# A comparison of maximum atomic spin moment and maximum gap near the Fermi level across cadmium-doped crystals

Here we consider 10 cadmium-doped crystals and report their maximum atomic spin moment and maximum gap near the Fermi level, which were calculated at the r2SCAN level with GPAW.

| crystal | crystal structure | defect | max. spin moment of an atom (μB) | max. gap near the Fermi level (eV) |
|---|---|---|---|---|
| Na2SO4 | Fddd | Cd-doped, cell of 28 atoms | 0.287 | 3.0 |
| Al2SiO5 | P-1 | Cd-doped, cell of 32 atoms | 0.277 | 5.2 |
| Al4GeO8 | C2/m | Cd-doped, cell of 26 atoms | 0.192 | 3.5 |
| Al2O3 | R3m | Cd-doped, cell of 35 atoms | 0.190 | 4.2 |
| AlCuO2 | P6_3/mmc | Cd-doped, cell of 32 atoms | 0.142 | 1.0 |
| GaInS2 | – | Cd-doped, sheet, cell of 36 atoms | 0.097 | 1.5 |
| AlN | wurtzite | Cd-doped, cell of 36 atoms | 0.083 | 4.0 |
| Al2GaInS6 | R3 | Cd-doped, cell of 30 atoms | 0.074 | 1.8 |
| BPO4 | I-4 | Cd-doped, cell of 30 atoms | 0.064 | 5.8 |
| Y3InN4 | R-3m | Cd-doped, cell of 32 atoms | 0.056 | 1.4 |

Knowing the maximum gap near the Fermi level of a crystal in this set says little about its maximum atomic spin moment. The mean maximum atomic spin moment is 0.192 μB among the 6 crystals that contain oxygen and 0.077 μB among the remaining ones.